# Computed maximum atomic spin moment and Fermi velocity of crystals that contain manganese

The table lists maximum atomic spin moment and Fermi velocity for 8 crystals that contain manganese, calculated at the PBEsol level with Quantum ESPRESSO. Mean atomic masses are taken from the formulas, not from the calculations.

| crystal | structure | mean atomic mass (u) | max. spin moment of an atom (μB) | mean Fermi velocity (×10⁵ m/s) |
|---|---|---|---|---|
| MnCdTe2 | P-3m1 | 106 | 4.2 | 3.996 |
| MnInNiPt | F-43m | 106 | 3.7 | 5.439 |
| MnSiSb2 | P3m1 | 82 | 3.5 | 4.091 |
| MnO | P4_2/mmc | 35 | 2.8 | 2.743 |
| MnMo | Cmmm | 75 | 1.5 | 4.215 |
| MnCoNiPd | Pmm2 | 70 | 3.2 | 2.868 |
| MnZnSe2 | P-3m1 | 70 | 4.2 | 3.206 |
| MnFe2Ni | P2/m | 56 | 1.9 | 2.185 |

A higher Fermi velocity generally goes with a higher mean atomic mass across these crystals. Compare MnMo with MnCdTe2: the Fermi velocity is 4.215 ×10⁵ m/s against 3.996 ×10⁵ m/s, while the mean atomic mass is 75 u against 106 u, so the mean atomic mass of MnMo is lower despite its higher Fermi velocity. MnInNiPt has the highest Fermi velocity in the table (5.439 ×10⁵ m/s), and MnFe2Ni has the lowest Fermi velocity (2.185 ×10⁵ m/s).